### Calculated outward shift of the neighbours, maximum shift of a host atom and defect formation energy for point defects in crystals that contain oxygen

We run SevenNet-0 calculations in SevenNet on 9 point defects in crystals that contain oxygen and collect their outward shift of the neighbours, maximum shift of a host atom and defect formation energy in the table below.

```
crystal      crystal structure                                                                                       defect  mean outward shift of neighbours (Å)  max. shift of a host atom (Å)  defect formation energy (eV)
BaTiO3                    Amm2                                                                 Ti vacancy, cell of 29 atoms                                  0.25                          0.384                        13.375
ZnAl3GaCdO8                R3m                                                          Cd-on-Al antisite, cell of 28 atoms                                  0.25                          0.326                         6.967
MgZnSn2O6                   R3                                                   Sn vacancy (site 1 of 2), cell of 39 atoms                                  0.25                          0.322                         9.316
MgZn3Cd2O6                P3m1                                                   Cd vacancy (site 2 of 2), cell of 35 atoms                                  0.12                          0.359                         4.328
LaYAl2O6                   R32                                                    O vacancy (5-fold site), cell of 39 atoms                                  0.01                          0.357                         7.518
ScZnAlO4                   R3m  O vacancy (next to 3 Sc and 1 Zn), −3% biaxial strain in the (0001) plane, cell of 27 atoms                                 -0.10                          0.478                         5.994
Ba3ZrSnO7                 I4mm                                                   O vacancy (next to 1 Sn), cell of 23 atoms                                 -0.10                          0.159                         4.514
Al2GaInO6                   R3                                                          Ga-on-In antisite, cell of 40 atoms                                 -0.11                          0.168                        -0.816
ScInCu2O4                P-3m1                                                    O vacancy (site 1 of 2), cell of 31 atoms                                 -0.27                          0.265                         4.214
```

Among these crystals, 4 contain zinc. Their outward shift of the neighbours averages 0.13 Å, compared with -0.04 Å for the others. Defect formation energy and outward shift of the neighbours tend to move together here: a higher defect formation energy usually comes with a larger outward shift of the neighbours. Not every pair follows it. The O vacancy in ScZnAlO4 has a defect formation energy of 5.994 eV and the Cd vacancy in MgZn3Cd2O6 one of 4.328 eV, but the outward shift of the neighbours of the O vacancy in ScZnAlO4 is -0.10 Å, which is smaller than the 0.12 Å of the Cd vacancy in MgZn3Cd2O6.

The defect energies we give are for neutral defects, with atoms exchanged with the pure elements.